### Films that contain aluminium and their electron affinity, mean nearest-neighbour distance, band gap and surface energy

The table lists the electron affinity, mean nearest-neighbour distance, band gap and surface energy of 10 films that contain aluminium. All values were calculated with PBE in Quantum ESPRESSO.

| crystal | crystal structure | film | electron affinity (eV) | mean nearest-neighbour distance (Å) | band gap (eV) | surface energy (J/m²) |
|---|---|---|---|---|---|---|
| ScAlO3(001) | C2/m | 12.8 Å | 2.2 | 1.9294 | 3.89 | 0.9 |
| TaAlO4(010) | Pbcn | 17.1 Å | 3.7 | 1.8645 | 3.29 | 1.2 |
| AlN(0001) | P6_3/mmc | 10.5 Å | 2.1 | 1.9151 | 3.25 | 0.8 |
| GaAlN2(100) | Pmn2_1 | 7.9 Å | 3.6 | 1.8681 | 2.12 | 1.9 |
| AlInP2(11-20) | R3m | 4.0 Å | 3.7 | 2.3650 | 2.07 | 0.5 |
| Ga3AlN4(010) | Cm | 6.4 Å | 3.9 | 1.8722 | 1.97 | 1.8 |
| AlIn4P5(11-20) | R3m | 8.3 Å | 3.9 | 2.4940 | 1.42 | 0.6 |
| InAlN2(11-20) | P3m1 | 6.7 Å | 4.3 | 1.9144 | 1.11 | 1.3 |
| AlP(110) | zinc blende | 13.6 Å | 4.6 | 2.3613 | 1.08 | 0.9 |
| Al2GaInP4(010) | Cm | 6.0 Å | 4.9 | 2.3794 | 0.59 | 0.8 |

Crystals with a larger band gap mostly have a smaller electron affinity. One exception is TaAlO4(010). It has a larger band gap than GaAlN2(100) (3.29 eV against 2.12 eV), but a larger electron affinity (3.7 eV against 3.6 eV). The electron affinity ranges from 2.1 eV for AlN(0001) to 4.9 eV for Al2GaInP4(010).